# Computed net spin moment per atom and degree of spin polarisation near the Fermi level for a set of crystals of space group P3m1

Here the calculated net spin moment per atom and degree of spin polarisation near the Fermi level are shown for 11 crystals of space group P3m1. The values come from LDA calculations carried out in GPAW. Before these calculations, the structures had been relaxed with a different method, rev-vdW-DF2. The mean atomic mass is taken from the formula of each crystal and does not come from the calculations.

```
crystal,mean atomic mass (u),net moment per atom (μB),degree of spin polarisation (%)
HfReTe4,146,0.12,27.96
PtReSe4,116,0.15,66.81
VPtSnSe6,93,0.14,68.77
VPtSe3S,86,0.20,76.16
PdReSe2S2,86,0.13,49.63
VWSe3S,84,0.11,29.01
MnWSe2S2,77,0.19,81.48
VWSe2S2,76,0.10,22.75
VSn2SeS5,59,0.11,89.01
VSbS3,54,0.40,89.11
ZrTiVS6,42,0.11,46.77
```

The largest net spin moment per atom in the table belongs to VSbS3 (0.40 μB), and the smallest to VWSe2S2 (0.10 μB). In this table, a larger net spin moment per atom mostly goes along with a higher degree of spin polarisation near the Fermi level. This does not hold for PtReSe4 and VSn2SeS5. Although PtReSe4 has the larger net spin moment per atom of the two (0.15 μB against 0.11 μB), its degree of spin polarisation near the Fermi level is lower, at 66.81 % against 89.01 %.